Calculated minimum direct gaps of crystals of four elements

Listed below are the minimum direct gaps of 10 crystals of four elements, as calculated using PBEsol and the SIESTA code. The structures entering these calculations had been optimized with r2SCAN. The mean atomic mass was obtained from the formula and not from the calculations.

```json
[
  {"crystal": "Y2ScInN4", "structure": "P4mm", "minimum direct gap (eV)": 0.34, "mean atomic mass (u)": 49.2},
  {"crystal": "BaCd2AsP", "structure": "P4mm", "minimum direct gap (eV)": 0.52, "mean atomic mass (u)": 93.6},
  {"crystal": "YScIn2N4", "structure": "P3m1", "minimum direct gap (eV)": 0.87, "mean atomic mass (u)": 52.4},
  {"crystal": "BaTiAl2O6", "structure": "P4/mmm", "minimum direct gap (eV)": 0.90, "mean atomic mass (u)": 33.5},
  {"crystal": "Hf2TiSiO8", "structure": "Pm", "minimum direct gap (eV)": 1.84, "mean atomic mass (u)": 46.7},
  {"crystal": "ScGaIn2O6", "structure": "P-6m2", "minimum direct gap (eV)": 1.95, "mean atomic mass (u)": 44.0},
  {"crystal": "SrTiAl2O6", "structure": "R32", "minimum direct gap (eV)": 1.96, "mean atomic mass (u)": 28.5},
  {"crystal": "Si3GeSn2N8", "structure": "Pm", "minimum direct gap (eV)": 2.17, "mean atomic mass (u)": 36.2},
  {"crystal": "YScAl2O6", "structure": "P2_1/c", "minimum direct gap (eV)": 3.15, "mean atomic mass (u)": 28.4},
  {"crystal": "Mg4SiGeO8", "structure": "P3m1", "minimum direct gap (eV)": 3.97, "mean atomic mass (u)": 23.3}
]
```

The data indicate an inverse tendency: where the minimum direct gap is larger, the mean atomic mass is mostly lower. One departure from the trend involves ScGaIn2O6 and BaTiAl2O6: ScGaIn2O6 has the larger minimum direct gap of the two (1.95 eV versus 0.90 eV) but the higher mean atomic mass (44.0 u versus 33.5 u). Among the crystals considered, Mg4SiGeO8 has the largest minimum direct gap (3.97 eV) and Y2ScInN4 the smallest (0.34 eV). Those 6 crystals that contain oxygen show a mean minimum direct gap of 2.29 eV, whereas the others show 0.97 eV.